The table lists 13 sheets that contain tellurium with their band gap and mean nearest-neighbour distance. All values were calculated with r2SCAN+D3(BJ) in the unnamed code.

```
crystal	form	band gap (eV)	mean nearest-neighbour distance (Å)
WMoTe4	4 layers	0.98	2.7189
Sn4Te3Se2S3	single layer	0.00	2.6886
ScBiTeSe2	single layer	1.06	2.8350
ZrTe5	2 layers	0.00	2.8850
BiSbTe3	single layer	1.02	3.0524
GaBiTe3	single layer	0.20	2.9138
ScSbTeSe2	single layer	0.86	2.8056
Ga2TeSe	3 layers	1.02	2.4961
MoTeSe	4 layers	0.00	2.5970
ScAsTeSe2	single layer	0.45	2.7313
WTeS	single layer	1.35	2.5226
LaNdTe6	single layer	0.00	3.1677
CuTe	2 layers	0.00	2.5835
```

The mean nearest-neighbour distance is largest for LaNdTe6 (3.1677 Å) and smallest for Ga2TeSe (2.4961 Å). No clear pattern connects the band gap with the mean nearest-neighbour distance in this table.